VASP 6.6.1 calculations with r2SCAN+D3(BJ) gave the energy above the bulk, minimum direct gap and mean nearest-neighbour distance of the 8 single layers set out in the table.

```
crystal     energy above the bulk (J/m²)  minimum direct gap (eV)  mean nearest-neighbour distance (Å)
Cd2I3Cl                             0.17                    2.704                               2.8738
ScCl3                               0.18                    4.354                               2.4921
GaIn5Se6                            0.25                    2.072                               2.5937
Ga2In2SeS3                          0.26                    2.486                               2.3876
GeSnSe3S                            0.31                    0.690                               2.5407
Pt2SnSe4S2                          0.31                    1.997                               2.4651
MoTe4Br                             0.33                    1.328                               2.7623
WMo2Se6                             0.44                    1.589                               2.5272
```

Minimum direct gap runs from 0.690 eV for GeSnSe3S up to 4.354 eV for ScCl3. On the whole, crystals with a larger minimum direct gap have a lower energy above the bulk. The tendency is not without exceptions.

It does not hold for WMo2Se6 against GeSnSe3S: minimum direct gap 1.589 eV against 0.690 eV, but energy above the bulk 0.44 J/m² against 0.31 J/m², so the energy above the bulk of WMo2Se6 is higher. Taking only the 5 crystals that contain selenium gives a mean minimum direct gap of 1.767 eV. The rest of the table gives 2.795 eV.